Listed below are 9 crystals of space group P2_1/c with their minimum direct gaps. These are calculated values, obtained with PBE0@PBE in GPAW 26.7.0. The calculations used crystal structures that had previously been relaxed with r2SCAN. I should add that the mean atomic mass comes from the formula, not from the calculations.

| crystal | minimum direct gap (eV) | mean atomic mass (u) |
|---|---|---|
| NaTeHO4 | 5.1 | 30.8 |
| Na3YCl6 | 7.6 | 37.1 |
| HfSnO4 | 5.1 | 60.2 |
| NaHSeO4 | 6.6 | 23.9 |
| ZrO2 | 6.4 | 41.1 |
| HgP4 | 1.9 | 64.9 |
| RbBSe3 | 3.4 | 66.6 |
| ZrHfO4 | 6.4 | 55.6 |
| WO3 | 3.8 | 58.0 |

The minimum direct gap is largest for Na3YCl6 and smallest for HgP4, at 7.6 eV and 1.9 eV. Crystals with a larger minimum direct gap tend, on the whole, to have a lower mean atomic mass.

This does not hold for ZrO2 and NaTeHO4. The minimum direct gap of ZrO2 is larger, at 6.4 eV against 5.1 eV, but its mean atomic mass is higher, at 41.1 u against 30.8 u. The 3 crystals that contain sodium have a mean minimum direct gap of 6.4 eV, the others one of 4.5 eV.